**Crystals that contain iron: maximum zone-centre phonon frequency without LO shift, shear modulus and density**

We run LAMMPS with EAM on 15 crystals that contain iron and report their calculated maximum zone-centre phonon frequency without LO shift, shear modulus and density in the table. We derive the mean atomic mass from the formula, not from the calculations.

| crystal | structure | max. phonon at Γ, no LO shift (cm⁻¹) | shear modulus (GPa) | density (g/cm³) | mean atomic mass (u) |
|---|---|---|---|---|---|
| Fe2CoCu | P2/m | 290.56 | 38 | 8.393 | 58.54 |
| FeCo2Pt | Cm | 288.44 | 44 | 12.954 | 92.20 |
| Fe5Co3Ni2 | Cmmm | 297.11 | 44 | 8.372 | 57.34 |
| Fe3Ni3Pt2 | P4mm | 279.90 | 49 | 13.079 | 91.72 |
| FeNiPd2 | P2/m | 254.65 | 50 | 10.258 | 81.84 |
| Fe4CoNiPd2 | R3m | 265.41 | 52 | 9.337 | 69.23 |
| FeCoNi | P2/m | 308.03 | 56 | 8.568 | 57.82 |
| FeCo3Ni | Cm | 294.23 | 58 | 8.674 | 58.27 |
| FePt | P4/mmm | 232.16 | 58 | 16.220 | 125.46 |
| Fe3Co2Ni7 | Pmmm | 310.98 | 66 | 8.655 | 58.02 |
| Fe4Co5Pt | Cmmm | 319.45 | 68 | 10.249 | 71.31 |
| FeNi9Pt2 | Cmmm | 305.02 | 72 | 12.005 | 81.19 |
| FeNi7 | Cmmm | 318.12 | 78 | 8.825 | 58.34 |
| Zr4Fe3Mo5 | C2/m | 336.04 | 87 | 8.518 | 84.35 |
| Fe7Pt | Im-3m | 327.93 | 88 | 10.552 | 73.25 |

- Where the maximum zone-centre phonon frequency without LO shift is higher, the shear modulus is usually higher too.
- Fe5Co3Ni2 and FePt run against this tendency: Fe5Co3Ni2 has the higher maximum zone-centre phonon frequency without LO shift of the two (297.11 cm⁻¹ against 232.16 cm⁻¹), yet its shear modulus, 44 GPa, is lower than that of FePt, 58 GPa.
- The tendency also fails for Fe2CoCu and FeNiPd2. Here Fe2CoCu reaches 290.56 cm⁻¹ in maximum zone-centre phonon frequency without LO shift against 254.65 cm⁻¹ for FeNiPd2, so its maximum zone-centre phonon frequency without LO shift is higher, yet its shear modulus is lower, with 38 GPa against 50 GPa.
- The 8 crystals that contain cobalt have a mean shear modulus of 53 GPa, the others one of 69 GPa.